The following values of volume per atom and Young's modulus were calculated for 11 crystals that contain selenium with PET-OMat-S+D3(BJ), using UPET 0.3.1. The column of mean atomic mass follows from composition alone.

| crystal | structure | volume per atom (Å³) | Young's modulus (GPa) | mean atomic mass (u) |
|---|---|---|---|---|
| Cd5HgSeS5 | Cm | 25.905 | 41.94 | 83.5 |
| Zn2CdHgTe2Se2 | Pmm2 | 28.532 | 46.06 | 107.1 |
| Zn3HgSe4 | Cm | 24.279 | 58.34 | 89.1 |
| W4Te3Se5 | Pm | 21.889 | 80.56 | 126.1 |
| Al3GaAg4Te4Se4 | C2 | 27.138 | 37.01 | 88.0 |
| SbSeS | C2/m | 24.167 | 48.86 | 77.6 |
| HfSnSe3S | P3m1 | 24.161 | 61.64 | 94.4 |
| In2SeS | P-3m1 | 27.868 | 42.03 | 85.2 |
| Sn4SeS7 | P3m1 | 23.062 | 56.05 | 64.9 |
| ZnHg3Se4 | Cm | 27.671 | 38.16 | 122.9 |
| ZrHf2Se6 | P-31m | 24.311 | 69.26 | 102.4 |

As a rule, though with exceptions, the crystals with a higher Young's modulus have a smaller volume per atom. Zn2CdHgTe2Se2 and Al3GaAg4Te4Se4 run against this tendency: Zn2CdHgTe2Se2 has the higher Young's modulus (46.06 GPa against 37.01 GPa), yet its volume per atom is larger (28.532 Å³ against 27.138 Å³). One more deviation occurs between ZrHf2Se6 and Sn4SeS7. Despite the higher Young's modulus of ZrHf2Se6 (69.26 GPa, compared with 56.05 GPa for Sn4SeS7), its volume per atom is larger: 24.311 Å³ against 23.062 Å³. The Young's modulus ranges from 37.01 GPa for Al3GaAg4Te4Se4 to 80.56 GPa for W4Te3Se5.